The table below lists the maximum gap near the Fermi level and change in volume per atom of 16 indium-doped crystals, all calculated with PBEsol in the unnamed plane-wave code.

```
crystal     crystal structure                      defect  max. gap near the Fermi level (eV)  change in volume (%)
CdPbSeS                   R3m  In-doped, cell of 28 atoms                                 0.4                -0.772
Ti3PbO8                  Cmmm  In-doped, cell of 48 atoms                                 1.0                -0.400
SiGeSn2O8                Cmm2  In-doped, cell of 48 atoms                                 1.5                 0.572
AlAgHg2S4               I-42m  In-doped, cell of 32 atoms                                 0.5                 0.916
Zn2Ge2As3P                 C2  In-doped, cell of 32 atoms                                 0.3                 1.247
Ga5As4P                    Cm  In-doped, cell of 30 atoms                                 0.6                 1.510
CaV2O5                   Pmmn  In-doped, cell of 32 atoms                                 1.2                 2.017
TiNiO3                    R-3  In-doped, cell of 40 atoms                                 0.8                 2.365
Cu2O                    Pn-3m  In-doped, cell of 48 atoms                                 0.6                 2.423
HfTi3O8                  C222  In-doped, cell of 36 atoms                                 2.1                 2.642
ZnMoO4                   P2/c  In-doped, cell of 24 atoms                                 2.2                 2.700
AlGa3O6                    R3  In-doped, cell of 40 atoms                                 2.9                 2.905
La2MgGeO6                 R-3  In-doped, cell of 40 atoms                                 4.4                 3.196
Sr2Ti3O8                 C2/m  In-doped, cell of 26 atoms                                 2.8                 3.371
SrTiO3                   Amm2  In-doped, cell of 30 atoms                                 2.5                 3.544
Mg3ZnO4                 Pm-3m  In-doped, cell of 32 atoms                                 1.7                 4.338
```

- Looking at the change in volume per atom, the extremes are In-doped Mg3ZnO4 at 4.338 % and In-doped CdPbSeS at -0.772 %.
- Crystals with a larger maximum gap near the Fermi level tend to have a larger change in volume per atom as well, though the trend is not strict.
- One pair that goes against the trend is In-doped SiGeSn2O8 and In-doped Cu2O. The maximum gap near the Fermi level is 1.5 eV for In-doped SiGeSn2O8 and 0.6 eV for In-doped Cu2O, while the change in volume per atom is 0.572 % and 2.423 %, so the change in volume per atom of In-doped SiGeSn2O8 is smaller despite its larger maximum gap near the Fermi level.
- The mean change in volume per atom is 2.473 % over the 12 crystals that contain oxygen and 0.725 % over the others.